# Results for crystals of three elements: volume per atom and density

For 10 crystals of three elements, the volume per atom and density were computed at the PBE+D2 level in ABINIT 10.8.3 and are listed here. The column for mean atomic mass came from the formula alone, not from the calculations.

<table>
<tr><th>crystal</th><th>structure</th><th>volume per atom (Å³)</th><th>density (g/cm³)</th><th>mean atomic mass (u)</th></tr>
<tr><td>GaAlP2</td><td>P3m1</td><td>20.024</td><td>3.29</td><td>39.66</td></tr>
<tr><td>Li3NbS4</td><td>P-43m</td><td>26.777</td><td>1.88</td><td>30.25</td></tr>
<tr><td>GaAlN2</td><td>P3m1</td><td>11.114</td><td>4.66</td><td>31.18</td></tr>
<tr><td>B2PN</td><td>P-6m2</td><td>11.684</td><td>2.37</td><td>16.65</td></tr>
<tr><td>Sc4GeTe7</td><td>P-3m1</td><td>28.790</td><td>5.51</td><td>95.47</td></tr>
<tr><td>ZnSnS2</td><td>P-6m2</td><td>26.569</td><td>3.88</td><td>62.05</td></tr>
<tr><td>GaAlAs2</td><td>P3m1</td><td>22.409</td><td>4.57</td><td>61.64</td></tr>
<tr><td>Na2HCl</td><td>R-3m</td><td>17.634</td><td>1.94</td><td>20.61</td></tr>
<tr><td>ZnSnTe2</td><td>P-6m2</td><td>36.073</td><td>5.06</td><td>109.82</td></tr>
<tr><td>TiSiC2</td><td>P3m1</td><td>11.661</td><td>3.56</td><td>24.99</td></tr>
</table>

As a tendency, a higher mean atomic mass went with a larger volume per atom in this table. Comparing GaAlN2 with Na2HCl gave an exception. GaAlN2 had a higher mean atomic mass, 31.18 u against 20.61 u, and still a volume per atom that was smaller, 11.114 Å³ against 17.634 Å³.

At the top of the range for volume per atom was ZnSnTe2 with 36.073 Å³. At the bottom was GaAlN2 with 11.114 Å³. Replacing one element by heavier members of its group gave the series GaAlN2 11.114 Å³, GaAlP2 20.024 Å³, GaAlAs2 22.409 Å³. The volume per atom increased at each step.